A comparison of formation energies across crystals that contain oxygen

For 10 crystals that contain oxygen, the formation energies were calculated with SevenNet-l3i5 using SevenNet, and the results are gathered in the following table. It should be kept in mind that the mean atomic mass is determined by the formula and is not an outcome of the calculations.

```
crystal    structure  formation energy (eV/atom)  mean atomic mass (u)
Pb4Sb2O       I4/mmm                     -0.1971                155.47
Sb4PClO4        C2/m                     -0.9134                 61.75
PbSO3           Pnma                     -1.3021                 57.45
Mg3ZnO4         Imma                     -2.3541                 25.29
HfSnO4          P2/c                     -2.5773                 60.20
Zr2SiGeO8       C2/m                     -2.5823                 34.26
TaNbO5            P1                     -2.6844                 50.55
SiO2          P6_422                     -2.7890                 20.03
YAl6GaO12         P1                     -2.8585                 25.63
La2ScAlO6      Fm-3m                     -3.3393                 44.58
```

On the whole, crystals with a higher formation energy also tend to have a higher mean atomic mass, although the tendency is not without exceptions. Mg3ZnO4 runs against this tendency: its formation energy of -2.3541 eV/atom is higher than that of TaNbO5 (-2.6844 eV/atom), yet its mean atomic mass, 25.29 u, is lower than the 50.55 u found for TaNbO5. Of all the crystals listed, Pb4Sb2O shows the highest formation energy (-0.1971 eV/atom), while the lowest formation energy belongs to La2ScAlO6 (-3.3393 eV/atom).